We ran r2SCAN calculations in VASP 6.6.1 for 12 crystals that contain nickel. The table shows the resulting maximum atomic spin moment and band gap on the k-point mesh. The relaxed structures come from PBE+U. A gap below 0.1 eV counts as zero. The mean atomic mass is not a calculated result. It follows from the formula.

```
crystal,structure,mean atomic mass (u),max. spin moment of an atom (μB),gap on the k-point mesh (eV)
FeNiF5,C2/c,29.93,4.27,1.62
SrCoNiF7,C2,33.82,3.19,0.39
Cs2MnNi3F12,R-3m,40.27,2.98,0.20
CoNiSiO4,P2_1/c,29.96,2.71,1.57
Ni3MoF12,I4/mmm,31.25,1.95,0.00
Sr4Ni6TeO16,Fmm2,40.23,1.81,0.87
NaTiNiF6,P321,27.06,1.74,0.52
CaNi2SiO6,Cc,28.15,1.72,0.54
Ga4Ni2O9,Pbam,36.02,1.35,0.00
Ni2WO6,P4_2/mnm,44.14,1.07,0.00
Ni2MoO6,P4_2/mnm,34.37,1.04,0.00
Sr5Ni2BiO10,I4/mmm,51.36,0.88,0.00
```

The maximum atomic spin moment is largest for FeNiF5, with 4.27 μB, and smallest for Sr5Ni2BiO10, with 0.88 μB. Crystals with a larger maximum atomic spin moment mostly have a larger band gap on the k-point mesh as well.

Not all crystals follow this. SrCoNiF7 has a larger maximum atomic spin moment than Sr4Ni6TeO16, 3.19 μB against 1.81 μB. Its band gap on the k-point mesh, 0.39 eV, is still smaller than the 0.87 eV of Sr4Ni6TeO16. Crystals that contain oxygen (7 of them) average 1.51 μB in maximum atomic spin moment, the rest 2.83 μB.